Computed maximum shift of a host atom and gap between filled and empty levels for a set of point defects in crystals that contain carbon

The table below lists the maximum shift of a host atom and gap between filled and empty levels of 12 point defects in crystals that contain carbon, all calculated with r2SCAN in VASP 6.6.1.

```
crystal     crystal structure                                                      defect  max. shift of a host atom (Å)  gap between filled and empty levels (eV)
Si4Ge5Sn2C                 Cm                  Ge vacancy (site 2 of 5), cell of 23 atoms                          1.753                                      0.00
Si5C3                   P-43m                          Si-on-C antisite, cell of 32 atoms                          0.315                                      0.00
LiC                      Immm                                Li vacancy, cell of 31 atoms                          0.234                                      0.00
Na2PtC2                 P-3m1                                Na vacancy, cell of 29 atoms                          0.285                                      0.00
HfSiC2                    R3m                            H interstitial, cell of 29 atoms                          0.142                                      0.00
Si7Ge2C3                   Cm            Ge-on-C antisite (site 1 of 3), cell of 36 atoms                          0.388                                      0.00
GeSiC2                  P-4m2  Ge-on-C antisite (next to 2 Ge and 2 Si), cell of 32 atoms                          0.247                                      0.36
Si7SnC8                    Pm                  Si vacancy (site 4 of 7), cell of 31 atoms                          0.374                                      0.45
SiC                    P6_3mc                  Si vacancy (site 2 of 2), cell of 31 atoms                          0.334                                      0.50
ZrSiC2                    R3m                         Si-on-Zr antisite, cell of 28 atoms                          0.248                                      1.55
Si5SnC6                  P31m            C-on-Si antisite (site 2 of 2), cell of 36 atoms                          0.210                                      2.56
CaCO3                    R-3c                                 C vacancy, cell of 29 atoms                          1.048                                      3.58
```

The Ge vacancy in Si4Ge5Sn2C stands out with the largest maximum shift of a host atom in the table (1.753 Å), while the smallest maximum shift of a host atom belongs to the H interstitial in HfSiC2 (0.142 Å). The gap between filled and empty levels and the maximum shift of a host atom seem to vary independently in this set of crystals, with no clear pattern linking them. If we separate out the 3 crystals that contain germanium, their maximum shift of a host atom averages 0.796 Å, against 0.354 Å for the others.